We calculated the defect formation energy and maximum shift of a host atom of 10 germanium interstitials in crystals that contain germanium with PET-OMat-S. The runs were done in UPET 0.3.1. The table below collects the results.

| crystal | crystal structure | defect | defect formation energy (eV) | max. shift of a host atom (Å) |
|---|---|---|---|---|
| Ge3N4 | P6_3/m | Ge interstitial, cell of 43 atoms | 4.056 | 0.060 |
| SiGe5 | R3 | Ge interstitial, cell of 25 atoms | 2.786 | 0.115 |
| Mg2TiGeO6 | R3 | Ge interstitial, cell of 41 atoms | 5.117 | 0.663 |
| Si5Ge7 | Cm | Ge interstitial, cell of 37 atoms | 3.413 | 0.181 |
| Ge | P6_3/mmc | Ge interstitial, cell of 37 atoms | 2.446 | 0.098 |
| Si2GeN4 | Pm | Ge interstitial, cell of 43 atoms | 4.664 | 0.063 |
| Ge2Sb2Te5 | Cm | Ge interstitial, cell of 37 atoms | −0.067 | 0.295 |
| Si6Ge7Sn | R3m | Ge interstitial, cell of 43 atoms | 2.469 | 1.708 |
| Ge5Sn | P3m1 | Ge interstitial, cell of 25 atoms | 2.400 | 0.112 |
| BeGeAsP | Pm | Ge interstitial, cell of 33 atoms | 2.842 | 0.167 |

No systematic dependence of the defect formation energy on the maximum shift of a host atom appears in these data.

The defects are neutral. Their energies refer to atoms exchanged with the pure elements.